## Crystals of space group I4/mmm that contain oxygen: calculated density of states near the Fermi level, maximum zone-centre phonon frequency without LO shift and minimum optical phonon frequency

The values below are density of states near the Fermi level, maximum zone-centre phonon frequency without LO shift and minimum optical phonon frequency of 11 crystals of space group I4/mmm that contain oxygen, computed with PBEsol as implemented in VASP 6.6.1.

| crystal | DOS within 0.2 eV of the Fermi level (states/eV per atom) | max. phonon at Γ, no LO shift (cm⁻¹) | min. optical phonon at Γ (cm⁻¹) |
|---|---|---|---|
| KO2 | 1.6 | 1202 | 175.76 |
| RbO2 | 1.8 | 1197 | 147.25 |
| Sr2MoO4 | 0.4 | 700 | 102.21 |
| Sr2WO4 | 0.3 | 733 | 97.73 |
| Mg2ScPO2 | 0.0 | 568 | −27.01 |
| NbPb2O4 | 0.4 | 545 | −32.13 |
| In2TeO2 | 0.2 | 538 | −36.39 |
| Ca2NbO4 | 0.4 | 687 | −56.90 |
| Pb4Bi2O | 0.2 | 146 | −104.46 |
| Mg3Sn2As2O2 | 0.1 | 469 | −151.49 |
| As2SeO2 | 0.1 | 454 | −185.08 |

Where the maximum zone-centre phonon frequency without LO shift is higher, the density of states near the Fermi level is usually higher too. Against this tendency, Mg2ScPO2 combines a higher maximum zone-centre phonon frequency without LO shift than Pb4Bi2O (568 cm⁻¹ against 146 cm⁻¹) with a density of states near the Fermi level that is lower (0.0 states/eV per atom against 0.2 states/eV per atom). A further exception is Sr2WO4, which has a higher maximum zone-centre phonon frequency without LO shift than NbPb2O4 (733 cm⁻¹ against 545 cm⁻¹) but a lower density of states near the Fermi level (0.3 states/eV per atom against 0.4 states/eV per atom). Of all entries, RbO2 has the highest density of states near the Fermi level, 1.8 states/eV per atom, and Mg2ScPO2 the lowest, 0.0 states/eV per atom.

A negative frequency in the table stands for an imaginary mode, which indicates that the structure is not stable as given.